**Results for crystals of space group P-43m that contain sulfur: lattice parameter a, formation energy and density**

Calculated lattice parameter a, formation energy and density (method PET-OMat-S, code UPET) are tabulated for 15 crystals of space group P-43m that contain sulfur.

| crystal | a (Å) | formation energy (eV/atom) | density (g/cm³) |
|---|---|---|---|
| Zn3BeS4 | 5.303 | −0.86 | 3.7 |
| VCu3S4 | 5.413 | −0.62 | 3.9 |
| MgZn3S4 | 5.511 | −0.96 | 3.5 |
| NbCu3S4 | 5.515 | −0.61 | 4.1 |
| Zn3HgS4 | 5.581 | −0.63 | 5.0 |
| Mg3ZnS4 | 5.636 | −1.26 | 2.5 |
| ZnHg3S4 | 5.856 | −0.29 | 6.6 |
| Mg3Ag2S4 | 5.891 | −0.88 | 3.4 |
| Li3CrS4 | 5.923 | −0.95 | 1.6 |
| BeBi3PS4 | 6.072 | −0.19 | 5.9 |
| Li3NbS4 | 6.087 | −1.15 | 1.8 |
| Hg4TeS3 | 6.170 | −0.11 | 7.3 |
| Na3CaYS4 | 6.281 | −1.36 | 2.2 |
| Rb4MoS4 | 6.767 | −0.88 | 3.0 |
| RbK3Na4S4 | 7.146 | −1.00 | 1.9 |

The density follows the formation energy in most cases: a higher formation energy, a higher density. Compare Li3CrS4 and Mg3ZnS4: formation energy −0.95 eV/atom and −1.26 eV/atom, density 1.6 g/cm³ and 2.5 g/cm³. Despite the higher formation energy, Li3CrS4 has the lower density. Of the entries, 3 contain mercury. Their mean formation energy is −0.34 eV/atom, compared with −0.89 eV/atom for the remainder.